**A table of maximum gap near the Fermi level and change in volume per atom for lanthanum-doped crystals**

Each row of the table below is one of 10 lanthanum-doped crystals. The columns give the maximum gap near the Fermi level and change in volume per atom, which we calculated with PBEsol in the unnamed code.

| crystal | crystal structure | defect | max. gap near the Fermi level (eV) | change in volume (%) |
|---|---|---|---|---|
| Sc2O3 | C2/m | La-doped, cell of 30 atoms | 3.6 | 4.3 |
| Y3TaO7 | Cmcm | La-doped, cell of 44 atoms | 3.6 | 1.1 |
| ScTaO4 | Pnc2 | La-doped, cell of 24 atoms | 3.4 | 4.7 |
| SrSc2O4 | Cmcm | La-doped, cell of 42 atoms | 2.6 | -0.1 |
| BaZnSO | Cmcm | La-doped, cell of 32 atoms | 2.0 | -1.5 |
| HfTi2VO8 | P2 | La-doped, cell of 48 atoms | 1.7 | 2.1 |
| YS2 | C2/m | La-doped, cell of 24 atoms | 1.7 | 1.9 |
| HfNb3O6 | R-3 | La-doped, cell of 40 atoms | 1.1 | 2.6 |
| YScInN3 | P3m1 | La-doped, cell of 36 atoms | 0.9 | 1.5 |
| ThPtSn | half-Heusler | La-doped, cell of 24 atoms | 0.7 | 0.2 |

Sorting the crystals by change in volume per atom did not put the maximum gap near the Fermi level in any clear order. The largest change in volume per atom in the table belonged to La-doped ScTaO4, with 4.7 %, and the smallest to La-doped BaZnSO, with -1.5 %.